### Calculated effective hole mass and density of crystals of space group Cmm2

Below are 18 crystals of space group Cmm2, each with its effective hole mass and density as calculated with PBEsol in the unnamed plane-wave code.

```
crystal       hole mass (mₑ)  density (g/cm³)
Mg2Cd2TeSeS2            0.34              4.2
Ti2SiSnO8               1.72              5.1
ZnCd3Te2S2              0.18              5.4
ZrHfTi2O8               2.48              6.0
Mg2Sb3AsO12             1.71              5.8
Mg2BiSb3O12             1.54              6.4
Hf2SiGeO8               2.11              7.7
MgCd3Se2S2              0.31              4.7
Zr2TiSiO8               2.34              4.9
Zr2SiSnO8               2.06              5.6
Hf2SiSnO8               1.96              7.8
SiGeSn2O8               1.47              6.3
SiGe2PbO8               1.44              7.0
ZnCd3Te2Se2             0.14              5.8
Nb2MoO8                 2.28              4.5
YScAg2S4                0.57              5.0
Ta2MoO8                 2.40              6.4
Zn2Hg3Pb3Se8            0.59              6.8
```

Hf2SiSnO8 has the highest density in the table, at 7.8 g/cm³, and Mg2Cd2TeSeS2 the lowest, at 4.2 g/cm³. Across these crystals, knowing the density tells little about the effective hole mass. Replacing one element by the next heavier one in its group raises the density at each step: Ti2SiSnO8 5.1 g/cm³, Zr2SiSnO8 5.6 g/cm³, Hf2SiSnO8 7.8 g/cm³. Among the 3 crystals that contain hafnium, the mean density is 7.2 g/cm³, against 5.6 g/cm³ for all other entries.